Mean nearest-neighbour distance and density of crystals that contain silicon

For 9 crystals that contain silicon, the mean nearest-neighbour distance and density were calculated at the SevenNet-0+D3(BJ) level in SevenNet 0.13.0. The results are tabulated below.

\begin{tabular}{lrr}
\hline
crystal & mean nearest-neighbour distance (Å) & density (g/cm³) \\
\hline
Si3SnO8 (P3) & 1.646 & 2.6 \\
SnSiO4 (F-43m) & 1.667 & 2.6 \\
YAlSi2O7 (C2/m) & 1.705 & 3.9 \\
Si3N4 (P31c) & 1.731 & 3.2 \\
SiGeO4 (Pnc2) & 1.788 & 5.4 \\
Zn4Si3GeN8 (P1) & 1.826 & 5.2 \\
HfTi2SiO8 (C2/m) & 1.869 & 5.8 \\
SiSnPb2O8 (Cmm2) & 1.939 & 8.0 \\
Mg4Zr2SiSnN8 (P1) & 1.973 & 4.2 \\
\hline
\end{tabular}

Mg4Zr2SiSnN8 came out with the largest mean nearest-neighbour distance, 1.973 Å. At the other end, Si3SnO8 gave 1.646 Å. Crystals with a higher density generally had a larger mean nearest-neighbour distance as well. The trend did not hold for SiGeO4 compared with Mg4Zr2SiSnN8. Although SiGeO4 had the higher density (5.4 g/cm³ versus 4.2 g/cm³), its mean nearest-neighbour distance (1.788 Å) was smaller than that of Mg4Zr2SiSnN8 (1.973 Å).